## Calculated net spin moment per atom and density of crystals that contain oxygen

The table holds net spin moment per atom and density for 17 crystals that contain oxygen. The values come from PBEsol calculations run in VASP 6.6.1.

```
crystal           structure  net moment per atom (μB)  density (g/cm³)
CuH4Cl2O2              C2/m                     0.111              2.6
LiMnO2                 Pmmn                     0.000              4.3
ZnAl4CuO8             F-43m                     0.071              4.6
VOF                  P2_1/c                     0.667              4.8
Ca2LaRuO6               R-3                     0.300              5.0
VMnO4                  Cmmm                     0.546              5.0
Y5Mo2O12               C2/m                     0.052              5.6
Zn2NiO3                Imm2                     0.000              5.7
SrCrO3     cubic perovskite                     0.000              5.7
LaAlFe2O6                R3                     0.000              5.8
Sr2ZrRuO6              I4/m                     0.200              6.0
Y2AlRuO6             P4/mmm                     0.054              6.2
Ba3LiRuO6              R-3c                     0.273              6.2
Ba2NbFeO6            I4/mmm                     0.486              6.6
BaMnWSnO6             F-43m                     0.457              7.5
LaFe2BiO6            P4/mmm                     0.564              8.4
CoNiBi2O6              P4mm                     0.142              9.2
```

Knowing the density of a crystal in this table says little about its net spin moment per atom. Averaged over the 3 crystals that contain aluminium, the net spin moment per atom is 0.042 μB. For the remaining crystals it is 0.271 μB.